What follows is a table of electron affinity and mean nearest-neighbour distance for 12 single layers, computed with WC in Quantum ESPRESSO.

```
crystal    electron affinity (eV)  mean nearest-neighbour distance (Å)
BN                           1.24                                 1.45
AlBN2                        1.95                                 1.53
AlN                          2.43                                 1.80
SnO                          2.49                                 2.23
MoSe2                        3.81                                 2.52
ZrHfTiSe6                    5.30                                 2.58
InBr3                        4.28                                 2.69
Bi2S3                        5.39                                 2.77
Bi2Se3                       5.15                                 2.89
PbCl2                        4.28                                 2.90
InI3                         4.49                                 2.92
Bi2Te3                       4.48                                 3.08
```

The mean nearest-neighbour distance is largest for Bi2Te3 (3.08 Å) and smallest for BN (1.45 Å). There is a tendency for a larger electron affinity to go with a larger mean nearest-neighbour distance. It is a tendency, not a strict rule. Compare ZrHfTiSe6 with PbCl2: the electron affinity is 5.30 eV for ZrHfTiSe6 and 4.28 eV for PbCl2, so ZrHfTiSe6 has the larger electron affinity. Even so, its mean nearest-neighbour distance of 2.58 Å is smaller than the 2.90 Å of PbCl2.